**Table of formation energy, density and mean nearest-neighbour distance for crystals that contain oxygen**

This table holds calculated values for 6 crystals that contain oxygen. It gives their formation energy, density and mean nearest-neighbour distance. SevenNet-l3i5 in SevenNet was used. The column for mean atomic mass follows directly from each formula.

| crystal | structure | formation energy (eV/atom) | density (g/cm³) | mean atomic mass (u) | mean nearest-neighbour distance (Å) |
|---|---|---|---|---|---|
| TiSnO3 | cubic perovskite | -2.1772 | 5.78 | 42.91 | 2.14 |
| LuScGa2O6 | P-3m1 | -2.7263 | 6.44 | 45.54 | 2.00 |
| BaSrZrHfO6 | P4/nmm | -3.2886 | 6.62 | 59.07 | 2.26 |
| Ce3HfO8 | P4/mmm | -3.4229 | 7.81 | 60.57 | 2.31 |
| GdInO3 | P3m1 | -2.3942 | 7.72 | 64.01 | 2.25 |
| Sr2Ti2Bi2OF2 | I4/mmm | -2.1491 | 6.59 | 82.55 | 2.46 |

The mean nearest-neighbour distance and the mean atomic mass tend to rise together. A larger mean nearest-neighbour distance mostly goes with a higher mean atomic mass. TiSnO3 is an exception. Its mean nearest-neighbour distance is larger than that of LuScGa2O6 (2.14 Å against 2.00 Å). But its mean atomic mass is lower: 42.91 u against 45.54 u. The largest value of the mean nearest-neighbour distance is 2.46 Å, for Sr2Ti2Bi2OF2. The smallest is 2.00 Å, for LuScGa2O6.